**Lattice parameter b, lattice parameter a and shear modulus of crystals of space group P-1 that contain oxygen, a worked exercise**

The table below lists the lattice parameter b, lattice parameter a and shear modulus of 9 crystals of space group P-1 that contain oxygen, all calculated with PET-OMAD-S in UPET.

```
crystal       b (Å)  a (Å)  shear modulus (GPa)
V4AgBiO12      7.20  5.528                   25
V2GaBiO8       5.86  4.812                   41
MgWH2O5        5.83  5.693                   26
Na2Co4CuAgO8   5.72  5.763                   46
TaNb2WO8       5.63  4.954                  105
Ta2NbWO8       5.61  4.960                  107
ScV2GaO8       5.46  4.617                   57
V2AlGaO8       5.42  4.410                   87
HfWO4          5.07  4.996                  100
```

As a general tendency, where the lattice parameter b is larger, the shear modulus is lower. Compare TaNb2WO8 with ScV2GaO8. The lattice parameter b of TaNb2WO8 is larger (5.63 Å against 5.46 Å), while its shear modulus is higher (105 GPa against 57 GPa).

If we group together the 4 crystals that contain tungsten, their shear moduli average 84 GPa. The other crystals average 51 GPa. Looking down the shear modulus column, the values run from 25 GPa for V4AgBiO12 up to 107 GPa for Ta2NbWO8.